The table below gives the mean nearest-neighbour distance, density and formation energy for 8 crystals that contain copper. All values were obtained from PBEsol calculations carried out in VASP.

| crystal | structure | mean nearest-neighbour distance (Å) | density (g/cm³) | formation energy (eV/atom) |
|---|---|---|---|---|
| Cu3Ir | I4/mmm | 2.57 | 13.064 | 0.158 |
| Cu2AgSn | R-3m | 2.65 | 9.494 | 0.078 |
| CuPdSn8 | C222 | 2.76 | 7.940 | −0.162 |
| AlCuTe2 | Ama2 | 2.55 | 5.323 | −0.258 |
| TiCuSn | P6_3mc | 2.63 | 7.778 | −0.284 |
| Al4CoCu2Ir | P4mm | 2.52 | 7.995 | −0.495 |
| BeCu3O4 | P3m1 | 1.80 | 5.617 | −0.987 |
| NaLi2CuO2 | I4mm | 1.93 | 3.166 | −1.396 |

The formation energy and the mean nearest-neighbour distance are positively correlated: where the formation energy is higher, the mean nearest-neighbour distance is usually larger too. This trend is not without exceptions. Cu3Ir has a higher formation energy than CuPdSn8 (0.158 eV/atom against −0.162 eV/atom), yet its mean nearest-neighbour distance is smaller (2.57 Å against 2.76 Å). Values of the mean nearest-neighbour distance span the interval between 1.80 Å, found for BeCu3O4, and 2.76 Å, found for CuPdSn8.